## Table of degrees of spin polarisation near the Fermi level for crystals that contain tin

The table lists the degrees of spin polarisation near the Fermi level of 6 crystals that contain tin, calculated with optB88-vdW in SIESTA. Structures: relaxed in advance with r2SCAN, not with the method used for these values. The column for mean atomic mass follows directly from each formula and involves no calculation of the crystal.

| crystal | structure | mean atomic mass (u) | degree of spin polarisation (%) |
|---|---|---|---|
| BaFe2SnO6 | P4/mmm | 46.37 | 8.46 |
| Fe2IrSn | F-43m | 105.66 | 15.15 |
| Fe2PtSn | F-43m | 106.37 | 25.89 |
| Fe2CoSn | F-43m | 72.33 | 27.75 |
| Fe2NiSn | F-43m | 72.27 | 40.04 |
| Fe2RuSn | F-43m | 82.87 | 48.18 |

For these crystals, the mean atomic mass is not a useful indicator of the degree of spin polarisation near the Fermi level. Of all entries, Fe2RuSn has the highest degree of spin polarisation near the Fermi level (48.18 %). The lowest belongs to BaFe2SnO6 (8.46 %).